**Computed effective hole mass and band gap for crystals that contain hafnium**

For 6 crystals that contain hafnium, we calculated the effective hole mass and band gap with PW91, using GPAW 26.7.0. The results are collected in the table below. The crystal structures had been relaxed with PBE before these calculations. Unlike the calculated values, the mean atomic mass comes from the formula rather than from the calculations.

| crystal | mean atomic mass (u) | hole mass (mₑ) | band gap (eV) |
|---|---|---|---|
| LiHf2BiO6 (C2/m) | 66.9 | 2.1 | 3.2 |
| KLaHf2O6 (Amm2) | 63.1 | 1.4 | 3.5 |
| HfGeO3 (Amm2) | 59.8 | 0.9 | 2.5 |
| HfSnS4 (Pc) | 70.9 | 0.6 | 0.4 |
| ZrHfTi2S8 (P1) | 51.8 | 0.4 | 0.6 |
| ZrHfS3O (Immm) | 63.6 | 0.4 | 0.5 |

Crystals with a larger band gap tend to have a larger effective hole mass as well, though not necessarily without exceptions. Compare ZrHfTi2S8 and HfSnS4. ZrHfTi2S8 has the larger band gap, 0.6 eV against 0.4 eV, yet the effective hole mass of ZrHfTi2S8, at 0.4 mₑ, is smaller than the 0.6 mₑ of HfSnS4. Of the crystals listed, 3 contain sulfur. Their band gap averages 0.5 eV, against 3.1 eV for the remaining ones.

As is common with PW91, the calculated band gaps tend to be smaller than those found in measurements.